**Minimum optical phonon frequency, elastic constant C33 and bulk modulus of crystals of space group P3m1 that contain selenium**

The minimum optical phonon frequency, elastic constant C33 and bulk modulus of 10 crystals of space group P3m1 that contain selenium were calculated with PET-MAD-S 1.6 in UPET 0.3.1 and are gathered in the table that follows.

| crystal | min. optical phonon at Γ (cm⁻¹) | C33 (GPa) | bulk modulus (GPa) |
|---|---|---|---|
| Cd3Hg3Te4Se2 | 14.83 | 68.5 | 40.6 |
| MgHgTeSe | 26.01 | 74.4 | 40.2 |
| Mg6TeSe2S3 | 33.39 | 75.3 | 49.3 |
| Cd4TeSeS2 | 17.69 | 78.7 | 50.2 |
| Cd5Hg3SeS7 | 14.88 | 85.8 | 56.8 |
| GaAuTeSe | 29.46 | 91.1 | 50.1 |
| ZnCdHgSe3 | 23.81 | 92.8 | 50.9 |
| MgCu5Se3S3 | 28.06 | 117.8 | 76.3 |
| Mg2Zn4Se3S3 | 33.33 | 118.2 | 60.9 |
| Be2Cd2HgSe5 | 13.30 | 127.3 | 52.8 |

Of the crystals in the table, MgCu5Se3S3 has the highest bulk modulus, at 76.3 GPa, and MgHgTeSe has the lowest, at 40.2 GPa. The elastic constant C33 and the bulk modulus move largely in step, and a higher bulk modulus is found mostly among the crystals whose elastic constant C33 is higher. Not every pair follows it, however. For ZnCdHgSe3 the elastic constant C33 is 92.8 GPa and for Cd5Hg3SeS7 it is 85.8 GPa, so ZnCdHgSe3 has the higher elastic constant C33, but its bulk modulus of 50.9 GPa is lower than the 56.8 GPa found for Cd5Hg3SeS7. Averaged over the 5 crystals that contain tellurium, the bulk modulus is 46.1 GPa, against 59.5 GPa for the rest. Although MgCu5Se3S3 and Mg2Zn4Se3S3 are almost equal in elastic constant C33 (117.8 GPa and 118.2 GPa), they differ markedly in bulk modulus (76.3 GPa and 60.9 GPa).